# Minimum direct gap and ionisation energy of single layers

For 6 single layers, the minimum direct gap and ionisation energy were calculated with TPSS in VASP and collected in the table below. The structures used here had first been relaxed with PBEsol.

```
crystal	minimum direct gap (eV)	ionisation energy (eV)
As2Te3	0.9	4.711
PbS	1.7	4.353
SnS	1.5	4.452
As2S3	1.2	5.469
As2Se3	1.0	5.149
In2S3	2.0	5.929
```

The largest minimum direct gap in the table belonged to In2S3 (2.0 eV), the smallest to As2Te3 (0.9 eV). No clear connection between the ionisation energy and the minimum direct gap appeared in these data. Of the crystals in the table, 3 contain arsenic. Their mean minimum direct gap was 1.0 eV, against 1.7 eV for the others.